Computed minimum direct gap and mean nearest-neighbour distance across films with (111) faces

Table of minimum direct gap and mean nearest-neighbour distance, calculated with PBEsol in GPAW 26.7.0, covering 12 films with (111) faces.

```
crystal	crystal structure	film	minimum direct gap (eV)	mean nearest-neighbour distance (Å)
CaF2(111)	fluorite	15.6 Å	7.05	2.34
Si4F(111)	–	13 Å, H-capped, F at the surface	1.42	2.06
Li2Se(111)	antifluorite	3.4 Å	3.14	2.55
Cs2HfCl6(111)	Fm-3m	17.9 Å	4.16	2.70
Cs2TeCl6(111)	Fm-3m	18.1 Å	2.70	2.78
Na4Li2S3(111)	–	11 Å, Li at the surface	2.71	2.77
Mg2Ge(111)	–	11 Å, Mg at the surface	0.78	2.72
Mg2Sn(111)	antifluorite	3.9 Å	0.83	2.86
CaICl(111)	–	8 Å, I at the surface	4.41	2.97
Cs2SnBr6(111)	Fm-3m	18.7 Å	1.43	2.88
Si4Cl(111)	–	13 Å, H-capped, Cl at the surface	1.52	2.24
Rb2PdCl6(111)	Fm-3m	22.7 Å	1.26	2.57
```

Range of minimum direct gap: from 0.78 eV for Mg2Ge(111) up to 7.05 eV for CaF2(111). In this table the mean nearest-neighbour distance and the minimum direct gap show no clear relation. For Cs2HfCl6(111) and Mg2Ge(111) the mean nearest-neighbour distance is almost equal (2.70 Å, 2.72 Å), while the minimum direct gap is 4.16 eV for the first and 0.78 eV for the second.